## Maximum gap near the Fermi level and maximum atomic spin moment in a set of point defects in crystals that contain silicon

We used VASP with r2SCAN to calculate the maximum gap near the Fermi level and maximum atomic spin moment of 13 point defects in crystals that contain silicon. The table shows what came out. The structures we used were relaxed beforehand with a different method, PBEsol.

| crystal | crystal structure | defect | max. gap near the Fermi level (eV) | max. spin moment of an atom (μB) |
|---|---|---|---|---|
| Si2GeN4 | Cc | N vacancy (site 1 of 4), cell of 27 atoms | 1.097 | 0.150 |
| Sc2Si2O7 | C2/m | 25% Mg | 4.918 | 0.187 |
| SiGeSn2O8 | C2 | Al-doped, cell of 24 atoms | 3.272 | 0.195 |
| Si7Ge5N16 | P1 | Sb-doped, cell of 28 atoms | 2.025 | 0.224 |
| Si3N4 | P31c | Sb-doped, cell of 28 atoms | 1.654 | 0.231 |
| MgSiN2 | I-42d | Mg-on-Si antisite, cell of 32 atoms | 3.754 | 0.262 |
| HfSiO4 | P-6m2 | P-doped, cell of 36 atoms | 2.274 | 0.354 |
| Si4SnC5 | Cm | Si vacancy (site 3 of 4), cell of 29 atoms | 0.249 | 0.362 |
| Si5GeN8 | I-4 | O-doped, cell of 28 atoms | 1.729 | 0.363 |
| SnSiO4 | C222_1 | 12.5% Cl | 1.410 | 0.420 |
| Si2CN4 | Aea2 | Si vacancy, cell of 27 atoms | 3.797 | 0.629 |
| SiGeO4 | P2_1 | Ge vacancy, cell of 23 atoms | 2.444 | 0.839 |
| TiSiO4 | F-43m | Ti interstitial, cell of 25 atoms | 3.149 | 1.698 |

For these crystals, the maximum atomic spin moment does not follow the maximum gap near the Fermi level in any obvious way. Of all the crystals in the table, the Ti interstitial in TiSiO4 has the largest maximum atomic spin moment (1.698 μB) and the N vacancy in Si2GeN4 the smallest (0.150 μB).